# Electron affinity and minimum direct gap across a set of films with (11-20) faces

Using VASP with r2SCAN+rVV10, the electron affinity and minimum direct gap were calculated for 9 films with (11-20) faces. The table below shows what came out. Before these calculations, the crystal structures had been relaxed with r2SCAN.

```
crystal          crystal structure                   film  electron affinity (eV)  minimum direct gap (eV)
AlBSb2(11-20)                  R3m                  8.0 Å                     4.4                      0.9
Mg2SeS(11-20)                    –  8 Å, S at the surface                     2.9                      3.7
MgBeHgS3(11-20)               P3m1                  7.7 Å                     3.8                      2.3
Ge3Sn(11-20)                   R3m        4.2 Å, H-capped                     3.1                      2.2
Ca3SeS2(11-20)               P-6m2                 10.0 Å                     2.2                      2.4
MgTe(11-20)               wurtzite                 13.7 Å                     2.9                      3.2
Al3SbAs2(11-20)               P3m1                  4.1 Å                     3.6                      2.2
Al2SbAs(11-20)                 R3m                  8.4 Å                     4.1                      1.6
CsClO3(11-20)                  R3m                  9.5 Å                     0.8                      5.9
```

Comparing any two crystals in the table, the one with the larger minimum direct gap will usually have the smaller electron affinity. This is a general pattern rather than a rule without exceptions. We can see an exception when we compare Mg2SeS(11-20) with Ca3SeS2(11-20). Mg2SeS(11-20) has the larger minimum direct gap (3.7 eV against 2.4 eV), and yet its electron affinity of 2.9 eV is larger than the 2.2 eV of Ca3SeS2(11-20).

The 3 crystals that contain antimony have a mean minimum direct gap of 1.6 eV, while the rest have a mean of 3.3 eV. The crystal with the largest minimum direct gap is CsClO3(11-20) (5.9 eV), and the one with the smallest minimum direct gap is AlBSb2(11-20) (0.9 eV).